Here are the density and lattice parameter a I got for 8 crystals of space group P2_1/c that contain antimony. All values were calculated in UPET with PET-OMat-S.

```json
[
  {"crystal": "OsSbS", "density (g/cm³)": 10.0, "a (Å)": 6.30},
  {"crystal": "FeSbS", "density (g/cm³)": 7.0, "a (Å)": 6.05},
  {"crystal": "KSb", "density (g/cm³)": 3.3, "a (Å)": 7.38},
  {"crystal": "CdNiSb4", "density (g/cm³)": 7.3, "a (Å)": 6.79},
  {"crystal": "CdSb4", "density (g/cm³)": 5.9, "a (Å)": 6.19},
  {"crystal": "SbNO", "density (g/cm³)": 6.9, "a (Å)": 5.23},
  {"crystal": "SrLiSbS3", "density (g/cm³)": 3.5, "a (Å)": 6.01},
  {"crystal": "NaSb", "density (g/cm³)": 3.9, "a (Å)": 6.78}
]
```

I could not see any clear link between the density and the lattice parameter a in these results. The smallest lattice parameter a belonged to SbNO (5.23 Å) and the largest lattice parameter a to KSb (7.38 Å).